**Crystals of space group I4/mmm: maximum zone-centre phonon frequency without LO shift, elastic constant C12, minimum optical phonon frequency and transverse speed of sound**

Values of maximum zone-centre phonon frequency without LO shift, elastic constant C12, minimum optical phonon frequency and transverse speed of sound for 8 crystals of space group I4/mmm are given below. They were computed with UPET using PET-MAD-S 1.6.

| crystal | max. phonon at Γ, no LO shift (cm⁻¹) | C12 (GPa) | min. optical phonon at Γ (cm⁻¹) | transverse speed of sound (km/s) |
|---|---|---|---|---|
| HfAuGe | 217 | 149 | 31.94 | 1.82 |
| BaSrBi | 112 | 5 | 47.51 | 1.79 |
| ZnCd2N2 | 670 | 77 | 78.17 | 2.34 |
| Cu2AgAu | 194 | 97 | 92.41 | 1.73 |
| Nb2Mo3 | 230 | 94 | 101.43 | 2.62 |
| Ti3Pd2 | 275 | 109 | 109.79 | 2.59 |
| Y2Sc3N5 | 638 | 73 | 119.75 | 5.29 |
| Sc2InN3 | 581 | 65 | 145.64 | 4.76 |

- Among the crystals listed, minimum optical phonon frequency is highest for Sc2InN3 and lowest for HfAuGe, with 145.64 cm⁻¹ and 31.94 cm⁻¹ respectively.
- The data show a general tendency for minimum optical phonon frequency to increase as transverse speed of sound increases.
- The tendency does not hold for HfAuGe compared with Cu2AgAu. Although HfAuGe has the higher transverse speed of sound (1.82 km/s, against 1.73 km/s for Cu2AgAu), its minimum optical phonon frequency of 31.94 cm⁻¹ is lower than the 92.41 cm⁻¹ of Cu2AgAu.
- Mean minimum optical phonon frequency: 114.52 cm⁻¹ for the 3 crystals that contain nitrogen, 76.62 cm⁻¹ for the rest.